# Crystals of three elements and their calculated Debye temperature, Young's modulus, mean nearest-neighbour distance and Poisson's ratio

This entry collects the Debye temperature, Young's modulus, mean nearest-neighbour distance and Poisson's ratio of 12 crystals of three elements. The values are results of PET-OMat-S+D3(BJ) calculations performed with UPET.

```
crystal	structure	elastic Debye temperature (K)	Young's modulus (GPa)	mean nearest-neighbour distance (Å)	Poisson's ratio
WMo2Si6	C222	615.25	364.3	2.54	0.228
LiInC	half-Heusler	486.66	166.0	2.32	0.196
HfSO	P2_13	356.60	153.9	2.24	0.325
Al5AsP4	Imm2	494.16	114.3	2.37	0.275
Ga2AsP	Cm	362.83	110.5	2.38	0.252
Al4GaAs5	Imm2	367.19	100.7	2.45	0.267
Al5Sb2P3	I-4m2	376.16	90.4	2.44	0.288
Cd2AsP3	C2	250.31	56.4	2.35	0.291
Sb2TeSe2	C2/m	184.50	45.7	2.87	0.280
Sb4Te3S3	C2/m	193.76	45.5	2.77	0.262
Cd4TeS3	P-4m2	182.66	37.8	2.58	0.382
Hg3Te2Se	P3m1	131.61	33.8	2.76	0.362
```

In general, a higher Debye temperature is accompanied by a lower Poisson's ratio, though the relation is not strict. The tendency does not hold for Al5Sb2P3 and Sb4Te3S3. With a Debye temperature of 376.16 K, Al5Sb2P3 lies above Sb4Te3S3 at 193.76 K, yet the Poisson's ratio of Al5Sb2P3 is higher, with 0.288 against 0.262. Of the crystals listed, 4 contain tellurium. Their mean Poisson's ratio is 0.322, compared with 0.265 for the others. With respect to Debye temperature, Sb2TeSe2 and Cd4TeS3 are almost alike, at 184.50 K and 182.66 K. With respect to Poisson's ratio, they are not: 0.280 against 0.382. The values of Poisson's ratio lie between 0.196, found for LiInC, and 0.382, found for Cd4TeS3.